Calculated gap between filled and empty levels and defect formation energy of point defects in crystals that contain chromium

This memo covers 10 point defects in crystals that contain chromium. Their gap between filled and empty levels and defect formation energy were calculated with GPAW using PBE, and the results are tabulated below.

\begin{tabular}{lrrrr}
\hline
crystal & crystal structure & defect & gap between filled and empty levels (eV) & defect formation energy (eV) \\
\hline
La2CrAlO6 & R-3 & La-on-Al antisite, cell of 40 atoms & 1.49 & 4.073 \\
ScCrO3 & R3c & Sc-on-Cr antisite, cell of 40 atoms & 1.45 & -3.727 \\
Cr4AlCuS8 & F-43m & S vacancy (next to 1 Al and 3 Cr), cell of 27 atoms & 0.25 & 3.358 \\
LiCrAsBr & P3m1 & Cr-on-Li antisite, cell of 36 atoms & 0.18 & 2.274 \\
CrAuO2 & R-3m & Cr-on-Au antisite, cell of 28 atoms & 0.12 & -0.778 \\
CrAl3O6 & R3 & Al vacancy (site 1 of 3), cell of 39 atoms & 0.05 & 6.906 \\
CrSi2 & P6\_422 & Cr vacancy, cell of 26 atoms & 0.00 & 2.683 \\
CrFeO3 & R-3 & Cr vacancy, cell of 39 atoms & 0.00 & 4.595 \\
CrAgSe2 & R3m & F interstitial, +1\% biaxial strain in the (0001) plane, cell of 29 atoms & 0.00 & -1.430 \\
NaCrSeS & R3m & Na vacancy, cell of 27 atoms & 0.00 & 1.988 \\
\hline
\end{tabular}

Of the crystals listed, the Al vacancy in CrAl3O6 has the highest defect formation energy (6.906 eV) and the Sc-on-Cr antisite in ScCrO3 the lowest (-3.727 eV). Comparing defect formation energy with gap between filled and empty levels across the table shows no obvious pattern. The 3 crystals that contain aluminium have a mean defect formation energy of 4.779 eV, against 0.801 eV for the remainder.